Minimum direct gaps of crystals of space group I-4

Calculations with HSEsol in VASP give the minimum direct gaps of 7 crystals of space group I-4, collected in the table below. The atoms sit where a prior relaxation with r2SCAN placed them. Unlike the other columns, the mean atomic mass needs no calculation, since the formula alone fixes it.

```
crystal	mean atomic mass (u)	minimum direct gap (eV)
LiSiBO4	16	9.0
LuYV2O8	41	4.2
YScV2O8	30	4.1
YV2InO8	36	3.6
YV2GaO8	32	3.3
Cu2ZnSnSe4	78	0.7
GaIn4As5	90	0.4
```

By and large, the higher the mean atomic mass, the smaller the minimum direct gap. The tendency has exceptions, among them LuYV2O8 and YV2GaO8. Although the mean atomic mass of LuYV2O8 is higher, at 41 u against 32 u, its minimum direct gap is larger: 4.2 eV against 3.3 eV. LiSiBO4 tops the list for minimum direct gap with 9.0 eV, while GaIn4As5 comes last with 0.4 eV.